# A survey of sheets that contain hafnium by calculated effective electron mass and effective hole mass

For 6 sheets that contain hafnium, the effective electron mass and effective hole mass listed here were calculated with LDA, using GPAW 26.7.0. Prior to the calculations, r2SCAN+D3(BJ) was used to relax the crystal structures.

```
crystal            form  electron mass (mₑ)  hole mass (mₑ)
HfS2           3 layers                0.44           0.247
Hf3SeS5        2 layers                0.41           0.223
HfPtSe2S2  single layer                0.39           0.283
Hf3Se5S    single layer                0.34           0.178
HfSe2          2 layers                0.32           0.158
HfSeS      single layer                0.32           0.173
```

With 0.283 mₑ, HfPtSe2S2 has the largest effective hole mass in the table, and HfSe2 has the smallest, at 0.158 mₑ. Broadly, the effective hole mass and the effective electron mass move in the same direction: the larger the one, the larger the other, with some exceptions. One exception is HfPtSe2S2: its effective hole mass is larger than that of HfS2 (0.283 mₑ against 0.247 mₑ), yet its effective electron mass, 0.39 mₑ, is smaller than that of HfS2, 0.44 mₑ.